# Net spin moments per atom of crystals that contain lutetium

The net spin moments per atom given here for 7 crystals that contain lutetium are calculated values, obtained with PBE in GPAW. The structures used had been relaxed beforehand with PBEsol. The column of mean atomic mass is taken from the formulae and does not depend on the calculations.

| crystal | net moment per atom (μB) | mean atomic mass (u) |
|---|---|---|
| LuScMn2O6 (P-3m1) | 0.769 | 42.58 |
| Ba2LuRuO6 (Fm-3m) | 0.300 | 64.67 |
| Ce2LuYO6 (P3m1) | 0.200 | 64.01 |
| CeLuO3 (P3m1) | 0.200 | 72.62 |
| LuNi5 (P6/mmm) | 0.184 | 78.07 |
| CeLuMgGe2 (Cmmm) | 0.109 | 96.93 |
| CeLu2H9 (P-3m1) | 0.074 | 41.59 |

- No clear relation between the net spin moment per atom and the mean atomic mass is apparent in this table.
- With 0.769 μB, the net spin moment per atom of LuScMn2O6 is the largest in the table. That of CeLu2H9, 0.074 μB, is the smallest.
- For the 4 crystals that contain cerium, the mean net spin moment per atom amounts to 0.146 μB. For all others it is 0.418 μB.